We calculated the density of states near the Fermi level and work function of 14 films with (100) faces with r2SCAN. The calculations were run in VASP, and the results are collected in the table below. Before these calculations, the structures had been relaxed with another method, PBE.

| crystal | crystal structure | film | DOS within 0.2 eV of the Fermi level (states/eV per atom) | work function (eV) |
|---|---|---|---|---|
| LaCuSbO(100) | P4/nmm | 6.1 Å | 0.10 | 2.36 |
| AlCu3(100) | Pmmn | 8.5 Å | 0.37 | 4.86 |
| Al3In(100) | I4/mmm | 6.3 Å | 0.45 | 4.49 |
| LuNi2B2C(100) | I4/mmm | 7.0 Å | 0.47 | 4.29 |
| Cu3Sn(100) | Pmmn | 4.3 Å | 0.52 | 4.58 |
| NiGe(100) | Pnma | 8.1 Å | 0.55 | 4.75 |
| TiIrSi2(100) | Pmn2_1 | 5.9 Å | 0.57 | 4.71 |
| Hf3CN2(100) | C2/m | 4.9 Å | 0.59 | 3.66 |
| TiNiSi2(100) | Pmn2_1 | 5.7 Å | 0.69 | 4.48 |
| Mo2AsP(100) | Pmn2_1 | 6.6 Å | 0.72 | 4.45 |
| RhIrO4(100) | Cmmm | 6.4 Å | 0.81 | 6.52 |
| TiSi2(100) | Cmcm | 5.3 Å | 0.84 | 4.54 |
| Y3Al2(100) | P4_2/mnm | 4.1 Å | 1.14 | 3.17 |
| CsO2(100) | I4/mmm | 4.5 Å | 2.11 | 3.73 |

In this table the density of states near the Fermi level and the work function show no clear relation to each other. Of the crystals listed, RhIrO4(100) has the largest work function, at 6.52 eV, and LaCuSbO(100) has the smallest work function, at 2.36 eV.